Listed here are the lattice parameter a and density of 15 crystals of space group R-3m that contain bismuth, each value calculated with r2SCAN+rVV10 in VASP.

| crystal | a (Å) | density (g/cm³) |
|---|---|---|
| AgBiTe2 | 4.3870 | 8.2 |
| GeBi2As2I2 | 4.1759 | 7.1 |
| TlBiSe2 | 4.2547 | 8.0 |
| GeBi2I2 | 4.3095 | 7.2 |
| GeBi2Te2Se2 | 4.1636 | 7.6 |
| Bi3Se4 | 4.3271 | 7.7 |
| Bi4Te3 | 4.4539 | 8.3 |
| GeBi2Sb2I2 | 4.3529 | 7.0 |
| Bi | 4.5300 | 9.8 |
| Bi2S3 | 4.0166 | 6.5 |
| GeBi2P2I2 | 4.0849 | 6.7 |
| MgHfBi2 | 4.1813 | 9.5 |
| GeBi2Te4 | 4.3367 | 7.3 |
| NaBiS2 | 4.0214 | 5.3 |
| PbBi2Te4 | 4.4480 | 7.7 |

In this table the highest density belongs to Bi, with 9.8 g/cm³, and the lowest density to NaBiS2, with 5.3 g/cm³. Crystals with a higher density mostly have a larger lattice parameter a as well. The tendency does not hold for MgHfBi2 and GeBi2Sb2I2. The density of MgHfBi2 is higher (9.5 g/cm³ against 7.0 g/cm³), but its lattice parameter a (4.1813 Å) is smaller than that of GeBi2Sb2I2 (4.3529 Å). I find another exception in TlBiSe2 versus GeBi2Te4. The density is higher for TlBiSe2, 8.0 g/cm³ against 7.3 g/cm³, but the lattice parameter a of TlBiSe2 (4.2547 Å) is smaller than that of GeBi2Te4 (4.3367 Å). Down the group the density changes direction along the way: GeBi2P2I2 6.7 g/cm³, GeBi2As2I2 7.1 g/cm³, GeBi2Sb2I2 7.0 g/cm³. I cannot tell from these calculations whether every crystal listed here can be made. Some are known only on paper.